# The density of states near the Fermi level and distance to the site's neighbours of point defects in crystals that contain tungsten

This table covers 13 point defects in crystals that contain tungsten. Their density of states near the Fermi level and distance to the site's neighbours were obtained from calculations with r2SCAN in VASP 6.6.1.

| crystal | crystal structure | defect | DOS within 0.4 eV of the Fermi level (states/eV per atom) | mean distance to neighbours (Å) |
|---|---|---|---|---|
| W2B | I4/mcm | Hf-doped, cell of 24 atoms | 0.47 | 2.8023 |
| AlWN2 | P3m1 | 25% Co | 0.45 | 1.8563 |
| TaWMo2P4 | Amm2 | 25% S | 0.44 | 2.4739 |
| WN | WC type | 12.5% B | 0.44 | 2.1963 |
| WMoN2 | P6_3/mmc | Sb-doped, cell of 32 atoms | 0.39 | 2.3055 |
| W3Mo5N8 | P-6m2 | 4.17% P | 0.39 | 2.3130 |
| NbWSe4 | – | 16.7% Bi, sheet | 0.33 | 2.8221 |
| WO2 | rutile | 12.5% N | 0.33 | 1.9370 |
| Al12W | Im-3 | Ge-doped, cell of 26 atoms | 0.29 | 2.8265 |
| WB2 | P6_3/mmc | Cl-doped, cell of 48 atoms | 0.29 | 2.3044 |
| W2Mo2Si5Ge3 | Amm2 | 16.7% Sn | 0.26 | 2.7755 |
| W2Si3Ge | Cm | 25% Ga | 0.19 | 2.6561 |
| ZrWN2 | P-6 | 16.7% Ti | 0.15 | 2.1680 |

No consistent trend connects the density of states near the Fermi level with the distance to the site's neighbours in this table. The density of states near the Fermi level ranges from 0.15 states/eV per atom for ZrWN2 with 16.7% Ti to 0.47 states/eV per atom for Hf-doped W2B.